For 8 crystals of space group C2/c, the band gaps were calculated with SCAN, using VASP, and the results are collected in the following table. Before the present calculations, all structures were relaxed with r2SCAN. The mean atomic mass is included for reference. It is derived from the formula, not from the calculations.

| crystal | band gap (eV) | mean atomic mass (u) |
|---|---|---|
| Ta2O5 | 3.55 | 63.1 |
| Ta3NbN4 | 0.00 | 86.5 |
| BaN2 | 0.00 | 55.1 |
| Ta2VC3 | 0.00 | 74.8 |
| RbGaS2 | 3.54 | 54.8 |
| NaNbO3 | 4.11 | 32.8 |
| CuSi2SnO6 | 0.81 | 33.4 |
| ZrTa2C3 | 0.00 | 81.5 |

A tendency can be seen in the table: a higher mean atomic mass mostly comes with a smaller band gap. Compare Ta2O5 with CuSi2SnO6. The mean atomic mass is higher for Ta2O5 (63.1 u, against 33.4 u), while the band gap of Ta2O5 is larger (3.55 eV, against 0.81 eV). A mean band gap of 2.82 eV is found for the 3 crystals that contain oxygen, compared with 0.71 eV for the rest.